The extinction coefficient at 193 nm and density of states near the Fermi level shown below were not measured but calculated, with PBEsol in Elk, for 7 crystals of two elements. The geometry of each crystal was taken from a previous relaxation, which used r2SCAN as its method.

\begin{tabular}{lrr}
\hline
crystal & extinction coefficient at 193 nm & DOS within 0.2 eV of the Fermi level (states/eV per atom) \\
\hline
VPt (CsCl type) & 2.0 & 1.8 \\
NbPt (CsCl type) & 2.6 & 1.5 \\
ZnS (rock salt) & 2.3 & 0.2 \\
TaPt (CsCl type) & 2.8 & 1.4 \\
InTe (rock salt) & 2.2 & 0.5 \\
Ga2Mo3 (P4/mbm) & 1.6 & 0.8 \\
Al2Mo3 (P4/mbm) & 1.6 & 0.8 \\
\hline
\end{tabular}

Sorting the table by extinction coefficient at 193 nm leaves the values of density of states near the Fermi level in no recognisable order, so the two appear unrelated in this set. It can also help to split the table into groups. The 3 crystals that contain platinum have a mean extinction coefficient at 193 nm of 2.5, while the rest have a mean of 1.9. If we follow one element down its group while keeping everything else fixed, as in VPt 2.0, NbPt 2.6, TaPt 2.8, the extinction coefficient at 193 nm goes up at each step.